## A table of net spin moment per atom and density for crystals that contain osmium

The table lists the calculated net spin moment per atom and density of 9 crystals that contain osmium, obtained at the PBE level with the unnamed plane-wave code.

```
crystal      structure  net moment per atom (μB)  density (g/cm³)
Ta4Fe2IrOs        R-3m                      0.44           16.205
FeNi6Os           C2/m                      0.57           10.883
EuOs4Sb12         Im-3                      0.36            9.393
Ti8Mn4BeOs3      Pm-3m                      0.08            8.839
Ba2NaOsO6        Fm-3m                      0.06            6.643
Ca2CuOsO6        Fm-3m                      0.26            5.896
Ca2AgOsO6        Fm-3m                      0.13            5.657
NaCa2OsO6        Fm-3m                      0.05            5.005
KCa2OsO6         Fm-3m                      0.05            4.435
```

Among the 5 crystals that contain oxygen, the net spin moment per atom averaged 0.11 μB, against 0.36 μB among the rest. The net spin moment per atom and the density tended to go up together in this table. The tendency did not hold for Ca2CuOsO6 and Ti8Mn4BeOs3. Although Ca2CuOsO6 had the larger net spin moment per atom, 0.26 μB against 0.08 μB, its density was lower (5.896 g/cm³ against 8.839 g/cm³). Ca2AgOsO6 and Ba2NaOsO6 likewise went against the trend. With 0.13 μB, Ca2AgOsO6 had a larger net spin moment per atom than Ba2NaOsO6 with 0.06 μB, while the density of Ca2AgOsO6, 5.657 g/cm³, was lower than that of Ba2NaOsO6, 6.643 g/cm³.